# Table: densities of states near the Fermi level of crystals that contain molybdenum

I've put the densities of states near the Fermi level of 9 crystals that contain molybdenum into the table below. The figures come from LDA calculations run in Elk. Bear in mind that the structures were relaxed with a different method, r2SCAN, before these runs. Unlike the other values, the mean atomic mass does not depend on the calculations, only on the formula.

| crystal | DOS within 0.2 eV of the Fermi level (states/eV per atom) | mean atomic mass (u) |
|---|---|---|
| PtMo (Pmma) | 0.8 | 145.5 |
| TaMo (Cmmm) | 0.7 | 138.4 |
| Ta3Mo5 (Pmmm) | 0.6 | 127.8 |
| TiMo7 (Cmmm) | 0.7 | 89.9 |
| TiCo3Ru3Mo (P4mm) | 1.2 | 78.0 |
| MoN (WC type) | 0.5 | 55.0 |
| TiNbMoSi6 (P2) | 0.3 | 45.0 |
| ZrTi2MoC4 (C2/m) | 0.3 | 41.4 |
| CrMoO6 (P4/mmm) | 0.5 | 30.5 |

In most cases a higher density of states near the Fermi level goes with a higher mean atomic mass, although there are exceptions. There are exceptions, such as TiCo3Ru3Mo compared with TaMo. The density of states near the Fermi level is higher for TiCo3Ru3Mo, at 1.2 states/eV per atom rather than 0.7 states/eV per atom, and yet the mean atomic mass is lower, at 78.0 u rather than 138.4 u.